# Calculated outward shift of the neighbours and defect formation energy for point defects in crystals that contain antimony

We look at 12 point defects in crystals that contain antimony in this table. The outward shift of the neighbours and defect formation energy were calculated with LDA, using CP2K 2026.2.

```
crystal      crystal structure                                                       defect  mean outward shift of neighbours (Å)  defect formation energy (eV)
ScGe2SbTe5                P3m1                                 Sc vacancy, cell of 35 atoms                                -0.042                           4.4
Al2SbAs                  P-4m2                                 As vacancy, cell of 31 atoms                                -0.316                           3.8
TiCdSb2S6                   R3                   Sb vacancy (site 1 of 2), cell of 29 atoms                                -0.085                           2.6
Al3SbAs2                  Imm2  As-on-Al antisite (next to 2 As and 2 Sb), cell of 30 atoms                                 0.123                           2.0
BiSbTe2Se                   Cm         Sb vacancy (next to 4 Se and 2 Te), cell of 29 atoms                                 0.185                           1.8
Sb2Te3                    R-3m                   Te vacancy (6-fold site), cell of 34 atoms                                -0.095                           1.5
GeSb2Te3S                  R3m           Ge-on-Te antisite (next to 6 Sb), cell of 28 atoms                                -0.182                           1.2
ZnGeSb2                  I-42d                                 Zn vacancy, cell of 31 atoms                                -0.325                           1.1
BiSb3Te3Se3                 Cm  Se-on-Sb antisite (next to 3 Se and 3 Te), cell of 30 atoms                                -0.059                           1.1
GeSb2Te4                   R3m                   Sb vacancy (site 2 of 2), cell of 27 atoms                                -0.041                           0.9
Al2GaInSb4               I-42m                          In-on-Al antisite, cell of 32 atoms                                 0.115                           0.2
GaIn2Sb3                  P3m1                          In-on-Ga antisite, cell of 24 atoms                                 0.112                           0.0
```

Of all crystals here, the Sb vacancy in BiSbTe2Se has the largest outward shift of the neighbours: 0.185 Å. The Zn vacancy in ZnGeSb2 has the smallest outward shift of the neighbours: -0.325 Å. The defect formation energy and the outward shift of the neighbours do not follow each other in any clear way in this set. The defects are neutral. Their energies are for atoms exchanged with the pure elements.